Lattice parameter a, maximum atomic spin moment and density calculated for crystals of space group I4/mmm that contain oxygen

The following table summarizes the lattice parameter a, maximum atomic spin moment and density of 6 crystals of space group I4/mmm that contain oxygen, as calculated with the unnamed plane-wave code at the PBEsol level. The mean atomic mass in the table is not a result of the calculations but follows directly from the chemical formula.

| crystal | a (Å) | mean atomic mass (u) | max. spin moment of an atom (μB) | density (g/cm³) |
|---|---|---|---|---|
| Ba2CoAg2Se2O2 | 4.0293 | 82 | 2.00 | 7.18 |
| Ba2Fe2Se2Cl2O | 4.3010 | 70 | 3.37 | 5.49 |
| Lu2NiO4 | 5.2284 | 68 | 1.14 | 10.00 |
| La2NiO4 | 5.4081 | 57 | 1.20 | 7.32 |
| Sr2RhO4 | 3.8681 | 49 | 0.46 | 6.06 |
| Sr3Ru2O7 | 3.8983 | 48 | 0.99 | 6.22 |

- The smallest maximum atomic spin moment is obtained for Sr2RhO4, with 0.46 μB, and the largest for Ba2Fe2Se2Cl2O, with 3.37 μB.
- Crystals with a higher mean atomic mass tend to have a larger maximum atomic spin moment as well.
- This tendency does not hold for Ba2CoAg2Se2O2 and Ba2Fe2Se2Cl2O. Although Ba2CoAg2Se2O2 has the higher mean atomic mass of the two (82 u against 70 u), its maximum atomic spin moment, 2.00 μB, is smaller than that of Ba2Fe2Se2Cl2O, 3.37 μB.